## Density of states at the Fermi level and density of crystals of three elements

For 6 crystals of three elements I computed the density of states at the Fermi level and density with optB88-vdW in Quantum ESPRESSO, and the results are collected in the table below.

| crystal | structure | DOS at the Fermi level (states/eV per atom) | density (g/cm³) |
|---|---|---|---|
| AlInC | half-Heusler | 0.297 | 5.038 |
| AlGaC | half-Heusler | 0.307 | 4.250 |
| Li2GaPd | F-43m | 0.368 | 5.613 |
| Li2AlPd | F-43m | 0.376 | 4.329 |
| Li2InPd | F-43m | 0.379 | 6.001 |
| ZnAlC | half-Heusler | 0.551 | 4.622 |

- Of all the entries, Li2InPd shows the highest density (6.001 g/cm³) and AlGaC the lowest (4.250 g/cm³).
- The density of states at the Fermi level does not follow the density in any clear way in this set.
- In the sequence Li2AlPd 4.329 g/cm³, Li2GaPd 5.613 g/cm³, Li2InPd 6.001 g/cm³, each step down the group gives a larger value of the density.
- Taking only the 3 crystals that contain palladium, the average density is 5.314 g/cm³, compared with 4.637 g/cm³ for those that do not.